The table lists the band gap and lattice parameter a of 14 crystals of space group R3, all calculated with PBE+D3(BJ) in CP2K 2026.2.

```
crystal        band gap (eV)  a (Å)
Sn3SeS5                  0.8   6.46
Sn3Se5S                  0.3   6.66
MgZnSn2O6                1.7   5.36
AlGa2InO6                2.4   5.11
LuAl2GaO6                4.0   5.10
AlGa2InSe6               0.0   6.61
MgCdSn2O6                1.5   5.47
MgZnCd2Sn4O12            1.2   5.48
Ca3SiGe5                 0.0   6.94
Ag3SI                    0.5   6.88
AlGaIn2Se6               0.0   6.70
AlGa2InS6                0.9   6.23
Li3SI                    3.7   6.57
CdGeCl6                  2.3   6.37
```

The lattice parameter a and the band gap tend to move in opposite directions: a larger lattice parameter a usually comes with a smaller band gap. The tendency does not hold for Li3SI and MgCdSn2O6. The lattice parameter a of Li3SI is larger (6.57 Å against 5.47 Å), but its band gap is larger (3.7 eV against 1.5 eV).